Point defects in crystals that contain tantalum and their calculated distance to the site's neighbours, change in volume per atom and maximum gap near the Fermi level

The table below gives the distance to the site's neighbours, change in volume per atom and maximum gap near the Fermi level of 16 point defects in crystals that contain tantalum, as calculated with PBEsol in the unnamed code.

| crystal | crystal structure | defect | mean distance to neighbours (Å) | change in volume (%) | max. gap near the Fermi level (eV) |
|---|---|---|---|---|---|
| TaNbO5 | Pm | H-doped, cell of 28 atoms | 1.9582 | -0.55 | 1.992 |
| Ta3VO10 | Pm | 10% F | 1.9880 | 2.09 | 1.318 |
| LuYTa2O8 | C2 | 12.5% N | 1.9907 | 1.21 | 2.865 |
| K3TaO8 | I-42m | Ti-doped, cell of 48 atoms | 1.9914 | -0.49 | 2.762 |
| K2TaSbO6 | P4/mmm | 3.33% N | 2.0131 | 0.54 | 0.226 |
| LiTaO3 | R3c | 12.5% Te | 2.0394 | 0.56 | 1.786 |
| Ba2TaAlO6 | Fm-3m | Hf-doped, cell of 40 atoms | 2.0434 | 3.23 | 3.251 |
| Ta2O5 | Pmmn | 2.5% Si | 2.0475 | 1.27 | 1.380 |
| Ta2NiO6 | P4_2/mnm | Cu-doped, cell of 36 atoms | 2.0853 | 0.37 | 0.436 |
| GdTaO4 | C2/c | 12.5% F | 2.1314 | 2.55 | 3.424 |
| TaNbN2 | Cm | Mo-doped, cell of 32 atoms | 2.2054 | -0.47 | 0.401 |
| TaCu3Se4 | P-43m | S-doped, cell of 32 atoms | 2.3100 | -0.53 | 1.537 |
| MgTa2O6 | P4_2/mnm | S-doped, cell of 36 atoms | 2.3258 | 3.15 | 2.011 |
| TaGaO4 | P2/c | 12.5% S | 2.4061 | 10.39 | 1.778 |
| Ba2LaTaO6 | C2/m | Ag-doped, cell of 40 atoms | 2.4240 | -0.15 | 3.188 |
| LaTaO4 | Cmc2_1 | Hf-doped, cell of 24 atoms | 2.5086 | -3.63 | 3.467 |

The largest maximum gap near the Fermi level in the table belongs to Hf-doped LaTaO4 (3.467 eV). The smallest is that of K2TaSbO6 with 3.33% N (0.226 eV). The values of the maximum gap near the Fermi level and those of the distance to the site's neighbours vary independently of one another, as far as this table shows.